### Calculated minimum optical phonon frequency and longitudinal speed of sound for crystals with the half-Heusler structure

The table lists minimum optical phonon frequency and longitudinal speed of sound for 12 crystals with the half-Heusler structure. All values were calculated at the PET-OMat-S+D3(BJ) level with UPET 0.3.1.

\begin{tabular}{lrr}
\hline
crystal & min. optical phonon at Γ (cm⁻¹) & longitudinal speed of sound (km/s) \\
\hline
TiCoBi & 215 & 4.74 \\
LiInC & 377 & 5.64 \\
ZrPtSi & 217 & 5.14 \\
HfPtGe & 169 & 4.40 \\
LiAlC & 538 & 10.96 \\
NbRuP & 260 & 6.34 \\
LuNiP & 220 & 5.11 \\
NbRuBi & 163 & 4.52 \\
TiPtSi & 266 & 5.45 \\
LiZnN & 352 & 7.02 \\
HfPtSi & 187 & 4.66 \\
TiPdGe & 215 & 5.55 \\
\hline
\end{tabular}

Of all entries, LiAlC has the highest minimum optical phonon frequency, at 538 cm⁻¹, and NbRuBi the lowest, at 163 cm⁻¹. In most cases, the higher the minimum optical phonon frequency, the higher the longitudinal speed of sound. LuNiP departs from the tendency relative to TiPdGe: minimum optical phonon frequency 220 cm⁻¹ against 215 cm⁻¹, longitudinal speed of sound 5.11 km/s against 5.55 km/s. Its longitudinal speed of sound is thus lower although its minimum optical phonon frequency is higher.